The table below lists the mean nearest-neighbour distance and density of 11 crystals that contain iron, calculated with PBEsol in VASP. Unlike the other columns, the mean atomic mass is obtained from the formula rather than from the calculations.

| crystal | mean atomic mass (u) | mean nearest-neighbour distance (Å) | density (g/cm³) |
|---|---|---|---|
| NaY2FeO6 (R-3) | 35.26 | 1.96 | 5.04 |
| Fe3S4 (C2/m) | 42.25 | 2.19 | 5.59 |
| FeCo3Si4 (R3) | 43.12 | 2.29 | 6.75 |
| FeNiB2 (Cm) | 34.04 | 1.94 | 7.34 |
| TiVFe2 (P4/mmm) | 52.62 | 2.47 | 7.36 |
| FeNi3 (Cu3Au type) | 57.98 | 2.47 | 9.09 |
| Fe5Co (P-62m) | 56.36 | 2.38 | 9.56 |
| SrFePt (Imma) | 112.85 | 2.79 | 10.09 |
| FeNiAgPb (P4mm) | 107.40 | 2.69 | 11.33 |
| TaMnFe (Amm2) | 97.24 | 2.45 | 12.94 |
| MnFePt2 (P4/mmm) | 125.24 | 2.66 | 15.31 |

For most pairs of crystals, the one with the larger mean nearest-neighbour distance also has the higher mean atomic mass. TiVFe2 and TaMnFe run against this tendency. TiVFe2 has the larger mean nearest-neighbour distance of the two (2.47 Å and 2.45 Å), while its mean atomic mass is lower (52.62 u and 97.24 u).